# Computed band gaps for crystals of space group Cc

The values in the table below are the band gaps of 9 crystals of space group Cc, calculated with r2SCAN+rVV10 using VASP 6.6.1. The geometries come from an earlier relaxation with PBE, not from these calculations. I included the mean atomic mass, though it comes from the formula alone and not from the calculations. Calculations of this kind don't show whether all of these crystals can actually be made, and some of them exist only on paper.

```
crystal	band gap (eV)	mean atomic mass (u)
InHgAsS3	1.0	81.1
AgHgAsS3	1.4	79.9
NaHgAsS3	1.9	65.8
GaCuSeS	0.7	61.1
ScIn2N3	1.5	52.8
AlGaS3	2.6	38.6
SnCO4	2.2	32.5
ScAlO3	4.4	24.0
Mg2VAlO6	3.3	22.3
```

The mean atomic mass and the band gap broadly run against each other here, so that a higher mean atomic mass usually comes with a smaller band gap. AgHgAsS3 and GaCuSeS go against the trend. With a mean atomic mass of 79.9 u, AgHgAsS3 lies above GaCuSeS at 61.1 u, while its band gap is larger, at 1.4 eV against 0.7 eV.